Debye temperature, shear modulus and longitudinal speed of sound for a set of crystals of space group Amm2

Below, 13 crystals of space group Amm2 are listed together with their Debye temperature, shear modulus and longitudinal speed of sound. All values were computed in UPET 0.3.1 with PET-OMat-S.

| crystal | elastic Debye temperature (K) | shear modulus (GPa) | longitudinal speed of sound (km/s) |
|---|---|---|---|
| ZrNbZn2 | 290 | 38 | 4.658 |
| GaIn3P4 | 308 | 33 | 4.884 |
| Pd5PtSi3 | 313 | 54 | 4.916 |
| Ti2TaNi3Ge3 | 385 | 68 | 5.380 |
| TaNb5As6 | 421 | 94 | 5.794 |
| Ni5RhMo2 | 433 | 89 | 5.910 |
| Ti3Co2PtSi2Ge | 450 | 82 | 6.029 |
| ZrHf2MoO8 | 493 | 92 | 5.951 |
| TaNb5P6 | 534 | 119 | 6.981 |
| Nb2CrWN4 | 655 | 179 | 7.545 |
| TaNb5N6 | 717 | 214 | 8.164 |
| FeCoB2 | 746 | 145 | 8.089 |
| CrCoB2 | 795 | 158 | 8.544 |

Debye temperature and longitudinal speed of sound are positively correlated in this set: crystals whose Debye temperature is higher mostly have a higher longitudinal speed of sound. One exception concerns ZrHf2MoO8 and Ti3Co2PtSi2Ge. The Debye temperature is higher for ZrHf2MoO8 (493 K) than for Ti3Co2PtSi2Ge (450 K), whereas the longitudinal speed of sound is lower for ZrHf2MoO8 (5.951 km/s) than for Ti3Co2PtSi2Ge (6.029 km/s).